# Calculated change in volume per atom, distance to the site's neighbours and density of states near the Fermi level for point defects in crystals that contain germanium

The table below lists the change in volume per atom, distance to the site's neighbours and density of states near the Fermi level of 10 point defects in crystals that contain germanium, all calculated with r2SCAN in VASP.

```
crystal     crystal structure                      defect  change in volume (%)  mean distance to neighbours (Å)  DOS within 0.4 eV of the Fermi level (states/eV per atom)
Si5GeC4                    Cm   B-doped, cell of 30 atoms                 1.317                            1.965                                                       0.05
Si2GeC                    R3m  Mg-doped, cell of 28 atoms                -3.088                            2.573                                                       0.12
Ge5Sn3                  P-43m                     16.7% C                -8.390                            2.189                                                       0.19
WSiGe                    Pmmn                    12.5% Zr                 2.406                            2.717                                                       0.22
Ge7Sn                    Amm2                    14.3% As                 3.208                            2.549                                                       0.25
Pt8Si3Ge                 C2/m                    16.7% Ga                 0.393                            2.526                                                       0.28
ZrTiSi2Ge2                 P2                    16.7% Hf                 0.900                            2.841                                                       0.33
Hf3Ge2                 P4/mbm  Mo-doped, cell of 30 atoms                -1.323                            2.738                                                       0.53
PdIrGe                 P4/nmm  Pb-doped, cell of 24 atoms                 2.541                            2.696                                                       0.64
Ni3Ge              Cu3Au type                      25% Ga                 0.026                            2.502                                                       0.79
```

A first guess might be that change in volume per atom and distance to the site's neighbours go together, but in this table they show no clear relation. The largest change in volume per atom belongs to Ge7Sn with 14.3% As, at 3.208 %. At the other end sits Ge5Sn3 with 16.7% C, whose change in volume per atom of -8.390 % is the smallest in the table.